Table of effective electron mass, effective hole mass and band gap, crystals of two elements

Calculations with PBE in GPAW gave effective electron mass, effective hole mass and band gap for 6 crystals of two elements. The results are listed below. These calculations start from structures relaxed with another method, r2SCAN. The mean atomic mass follows directly from the formula. It was not calculated.

| crystal | structure | mean atomic mass (u) | electron mass (mₑ) | hole mass (mₑ) | band gap (eV) |
|---|---|---|---|---|---|
| AlAs | zinc blende | 51 | 0.3 | 0.237 | 1.5 |
| InCl | rock salt | 75 | 0.3 | 0.334 | 1.5 |
| As2Se3 | Pnma | 77 | 0.2 | 0.374 | 0.6 |
| Bi2Se3 | Pnma | 131 | 0.3 | 0.516 | 1.0 |
| CdP2 | I4_122 | 58 | 0.3 | 0.544 | 0.6 |
| BeS | P4_2/mnm | 21 | 0.6 | 0.620 | 4.7 |

Sorted by band gap, the crystals show a mostly rising effective electron mass. A crystal with a larger band gap usually has a larger effective electron mass.